Crystals that contain lithium and their shear modulus, density and bulk modulus

The table lists the shear modulus, density and bulk modulus of 11 crystals that contain lithium, as calculated with PET-OMAD-S in UPET. The mean atomic mass follows from the composition and is therefore not a calculated result.

| crystal | structure | shear modulus (GPa) | mean atomic mass (u) | density (g/cm³) | bulk modulus (GPa) |
|---|---|---|---|---|---|
| Ba3Li | Fm-3m | 3.37 | 104.73 | 3.65 | 7.2 |
| Li3Ag | Cu3Au type | 10.80 | 32.17 | 3.27 | 24.9 |
| Na7LiSe4 | P-43m | 13.89 | 40.31 | 2.68 | 25.5 |
| Li3Au | Cu3Au type | 13.58 | 54.45 | 5.90 | 31.2 |
| Li3LaAg4 | Im-3m | 8.76 | 73.90 | 6.21 | 37.6 |
| Li2Ga2SeS3 | Cm | 17.01 | 41.06 | 3.35 | 40.8 |
| NaLiCrO4 | Cmcm | 16.91 | 20.85 | 2.77 | 44.1 |
| Li2Zn2AsP | P-4m2 | 47.07 | 41.76 | 4.32 | 62.3 |
| LiNbO3 | Cmcm | 25.69 | 29.57 | 3.56 | 73.2 |
| LiCuS | half-Heusler | 45.03 | 34.18 | 4.16 | 75.7 |
| LiTaO3 | R3c | 89.33 | 47.18 | 7.47 | 128.0 |

Values of bulk modulus extend from 7.2 GPa, calculated for Ba3Li, up to 128.0 GPa, calculated for LiTaO3. A higher shear modulus is in general accompanied by a higher bulk modulus.

One departure is seen for Na7LiSe4, whose shear modulus of 13.89 GPa is higher than the 8.76 GPa of Li3LaAg4, while its bulk modulus of 25.5 GPa is lower than the 37.6 GPa of Li3LaAg4. For the 3 crystals that contain oxygen, the mean bulk modulus amounts to 81.8 GPa. For all others it is 38.1 GPa.